# Change in volume per atom and distance to the site's neighbours across point defects in crystals that contain aluminium

The table below covers 13 point defects in crystals that contain aluminium and gives the change in volume per atom and distance to the site's neighbours of each. r2SCAN calculations in the unnamed plane-wave code supply every value.

\begin{tabular}{lrrrr}
\hline
crystal & crystal structure & defect & change in volume (\%) & mean distance to neighbours (Å) \\
\hline
AlGa & Pm & Cd-doped, cell of 32 atoms & 1.558 & 2.938 \\
AlPt3 & Cu3Au type & Pb-doped, cell of 32 atoms & 2.144 & 2.856 \\
NbAl6W & P4/mmm & 2.08\% Zn & -0.104 & 2.787 \\
AlCd2AgTe4 & Pmm2 & Bi-doped, cell of 32 atoms & 0.043 & 2.777 \\
TiAlRu2 & P4/mmm & 6.25\% Ag & 0.876 & 2.711 \\
AlRu & CsCl type & 12.5\% As & 2.516 & 2.709 \\
AlPt & P2\_13 & 6.25\% Ga & 0.124 & 2.627 \\
ScAlO3 & R3c & 25\% Pb & 11.622 & 2.325 \\
Al4C3 & R-3m & Tl-doped, cell of 49 atoms & 1.921 & 2.088 \\
AlGa7N8 & P3m1 & 3.57\% Mg & 0.364 & 2.026 \\
Al2Ga2As3P & P-4m2 & N-doped, cell of 32 atoms & -4.054 & 2.017 \\
LaAlO3 & Imma & Sn-doped, cell of 40 atoms & 3.168 & 2.006 \\
AlIn5Sb4N2 & Pm & 20\% Ge & -1.448 & 1.909 \\
\hline
\end{tabular}

ScAlO3 with 25% Pb has the largest change in volume per atom in the table, at 11.622 %, and N-doped Al2Ga2As3P has the smallest, at -4.054 %. Knowing the distance to the site's neighbours of a crystal here tells little about its change in volume per atom. N-doped Al2Ga2As3P and Sn-doped LaAlO3 have nearly the same distance to the site's neighbours (2.017 Å and 2.006 Å) but clearly different changes in volume per atom (-4.054 % and 3.168 %).